### Data set: band gap and mean nearest-neighbour distance of crystals that contain sulfur

The table below gives calculated band gap and mean nearest-neighbour distance for 8 crystals that contain sulfur, obtained with r2SCAN as implemented in VASP.

| crystal | structure | band gap (eV) | mean nearest-neighbour distance (Å) |
|---|---|---|---|
| Hg4Te2SeS | P-42m | 0.0 | 2.6799 |
| Cu2HgSnSe3S | Cm | 0.0 | 2.3996 |
| Cu3SbS4 | P1 | 0.0 | 2.2913 |
| Ge4SeS3 | Pmmm | 0.0 | 2.7041 |
| CdPbSeS | P4/mmm | 0.0 | 2.8993 |
| La3Te2S | I4/mmm | 0.0 | 2.9965 |
| Li2GePbS4 | P-42_1m | 0.0 | 2.4184 |
| ZnCu2PbS4 | I-42m | 0.0 | 2.3395 |

The mean nearest-neighbour distance of a crystal here gives little indication of its band gap. Of the crystals listed, Cu3SbS4 has the smallest mean nearest-neighbour distance (2.2913 Å) and La3Te2S the largest (2.9965 Å).